Computed minimum optical phonon frequency and lattice parameter b: crystals of space group C222

Using GPAW with PBEsol, we computed minimum optical phonon frequency and lattice parameter b for 6 crystals of space group C222. The values follow.

```
crystal      min. optical phonon at Γ (cm⁻¹)  b (Å)
Cr2WSi6                                  172  7.711
WMo2Si6                                  169  7.931
Ti2WGe6                                   92  8.427
Ta3Si2Ge4                                 87  8.460
HfTa2Si4Ge2                               86  8.412
Ta2NbGe6                                  79  8.560
```

The highest minimum optical phonon frequency belongs to Cr2WSi6 (172 cm⁻¹), the lowest to Ta2NbGe6 (79 cm⁻¹). Broadly, a crystal with a higher minimum optical phonon frequency has a smaller lattice parameter b. One case against the tendency is Ti2WGe6 versus HfTa2Si4Ge2: minimum optical phonon frequency 92 cm⁻¹ against 86 cm⁻¹, but lattice parameter b 8.427 Å against 8.412 Å, so the lattice parameter b of Ti2WGe6 is larger. Averaged over the 3 crystals that contain tantalum, the minimum optical phonon frequency is 84 cm⁻¹. For the rest it is 144 cm⁻¹.